The table below collects the calculated density and volume per atom of 13 crystals that contain zirconium, obtained with PBE in the unnamed plane-wave code. As for the mean atomic mass, it follows from the formula and involves no calculation.

```
crystal             structure  mean atomic mass (u)  density (g/cm³)  volume per atom (Å³)
Zr3Ti3TaRe5                P1                   127            12.47                  17.0
La3Zr                   Fm-3m                   127             6.58                  32.0
Zr2WGe2                  R-3m                   102             7.66                  22.2
ZrTlF3       cubic perovskite                    71             6.70                  17.5
Zr3H               Cu3Au type                    69             5.97                  19.1
Zr2O              cubic Laves                    66             5.63                  19.5
Zr2SeS2                 P-6m2                    65             4.59                  23.5
YZr2O2                  P-6m2                    61             3.23                  31.1
ZrZnN                  P4/mmm                    57             6.56                  14.4
Zr2Si2C                P6/mmm                    50             3.65                  22.8
ZrSiO4               I4_1/amd                    31             4.53                  11.2
Na5ZrO2                 P-3m1                    30             2.12                  23.4
ZrH5                     P3m1                    16             3.91                   6.8
```

In general, a higher density goes together with a higher mean atomic mass, though not in every case. For ZrSiO4, the density of 4.53 g/cm³ exceeds the 3.23 g/cm³ of YZr2O2, yet its mean atomic mass is lower, 31 u against 61 u, contrary to the trend.

Although the atoms of YZr2O2 are heavier than those of ZrSiO4, each occupies more space, 31.1 Å³ against 11.2 Å³, and this makes YZr2O2 the less dense crystal. Across the table, the density is highest for Zr3Ti3TaRe5 (12.47 g/cm³) and lowest for Na5ZrO2 (2.12 g/cm³).